# Computed substitution energy and change in volume per atom: scandium-doped crystals

In this example we computed the substitution energy and change in volume per atom of 9 scandium-doped crystals. Every calculation used PET-OMat-S and was run in UPET 0.3.1.

| crystal | crystal structure | defect | substitution energy (eV) | change in volume (%) |
|---|---|---|---|---|
| La3Al11 | Immm | Sc-doped, cell of 28 atoms | 0.865 | -2.1 |
| YTaO4 | C2/c | Sc-doped, cell of 24 atoms | 1.024 | -2.5 |
| NbC | rock salt | Sc-doped, cell of 32 atoms | -0.911 | 0.4 |
| TiC | rock salt | Sc-doped, cell of 32 atoms | 1.247 | 1.4 |
| AlInO3 | R32 | Sc-doped, cell of 40 atoms | -4.937 | -0.7 |
| HfW2 | cubic Laves | Sc-doped, cell of 24 atoms | 0.540 | 0.1 |
| ZrCoNiSi2 | I-4m2 | Sc-doped, cell of 25 atoms | 0.132 | 0.2 |
| Zr3CN | R-3 | Sc-doped, cell of 30 atoms | 0.328 | -0.1 |
| Ti2Si3C5 | P3m1 | Sc-doped, cell of 30 atoms | 1.162 | 1.5 |

- Of all the crystals, Sc-doped Ti2Si3C5 had the largest change in volume per atom (1.5 %), while Sc-doped YTaO4 had the smallest (-2.5 %).
- We looked for a trend between the change in volume per atom and the substitution energy and did not find one in this table.
- Averaged over the 4 crystals that contain carbon, the change in volume per atom was 0.8 %. Averaged over the others, it was -1.0 %.

Each defect was neutral, and each defect energy was taken relative to the pure elements with which atoms were exchanged.